Please find below the effective electron mass, volume per atom and band gap of 11 crystals of four elements, which I calculated with PBE in ABINIT. The mean atomic mass in the table is not a result of the calculations. It follows directly from the formula.

| crystal | structure | mean atomic mass (u) | electron mass (mₑ) | volume per atom (Å³) | band gap (eV) |
|---|---|---|---|---|---|
| MgZnSi2O6 | R3 | 24 | 0.38 | 9.2 | 4.434 |
| Zr2TiSiO8 | I-4m2 | 32 | 1.61 | 11.8 | 3.559 |
| Sr2AlSbO6 | Fm-3m | 42 | 0.28 | 12.1 | 1.937 |
| Sc2SiGeO7 | Cm | 28 | 2.38 | 12.3 | 4.410 |
| CaCdC2O6 | R-3 | 27 | 0.86 | 12.3 | 3.438 |
| Li2GaInO4 | P-3m1 | 33 | 0.32 | 12.5 | 2.064 |
| Y2AsPO8 | I-4m2 | 34 | 0.66 | 12.9 | 4.229 |
| ScInCu2O4 | P-3m1 | 44 | 0.49 | 13.6 | 0.606 |
| Sr2ZrSnO6 | I4/m | 48 | 0.50 | 13.9 | 3.777 |
| BeCdSeS | P3m1 | 58 | 0.16 | 21.4 | 1.028 |
| CsRbICl | P4mm | 95 | 0.40 | 50.6 | 4.060 |

The volume per atom ranges from 9.2 Å³ for MgZnSi2O6 to 50.6 Å³ for CsRbICl. Crystals with a larger volume per atom tend, on the whole, to have a higher mean atomic mass as well. An exception can be seen in CaCdC2O6, whose volume per atom (12.3 Å³) is larger than that of Zr2TiSiO8 (11.8 Å³), while its mean atomic mass (27 u) is lower than that of Zr2TiSiO8 (32 u). Volumes obtained with PBE tend to be slightly larger than measured ones, which makes the densities slightly too low.